# Debye temperature, Poisson's ratio and minimum direct gap of crystals that contain aluminium

For 10 crystals that contain aluminium, we calculated the Debye temperature, Poisson's ratio and minimum direct gap. The calculations used PBE and were carried out in Quantum ESPRESSO 7.5.

```
crystal            structure  elastic Debye temperature (K)  Poisson's ratio  minimum direct gap (eV)
Al2GaSb2As              Imm2                         293.08            0.244                    0.417
AlGaInP3                Imm2                         390.03            0.259                    1.349
Al2GaInP4              P-4m2                         418.30            0.261                    1.649
Al2AsP                   R3m                         448.27            0.256                    2.079
K2AlAgCl6              Fm-3m                         207.88            0.355                    2.202
ScAl2InN4                I-4                         574.47            0.304                    2.667
Al6Cd4SO12             I-43m                         393.99            0.344                    2.755
AlP              zinc blende                         543.69            0.260                    3.061
LaAlO3      cubic perovskite                         662.48            0.228                    3.646
AlGaF6                   R-3                         522.11            0.033                    5.757
```

As a rule, the Debye temperature is higher where the minimum direct gap is larger. K2AlAgCl6 and AlGaInP3 break the pattern. The minimum direct gap of K2AlAgCl6, 2.202 eV, is larger than the 1.349 eV of AlGaInP3. Even so, its Debye temperature is lower: 207.88 K against 390.03 K. Al6Cd4SO12 and Al2AsP likewise do not fit. The minimum direct gap of Al6Cd4SO12 (2.755 eV) is larger than that of Al2AsP (2.079 eV). The Debye temperature of Al6Cd4SO12 (393.99 K) is nevertheless lower than that of Al2AsP (448.27 K). AlGaF6 has the largest minimum direct gap in the table. The smallest belongs to Al2GaSb2As.

Whether all of these crystals can be made is a question these calculations leave open. Some exist only on paper.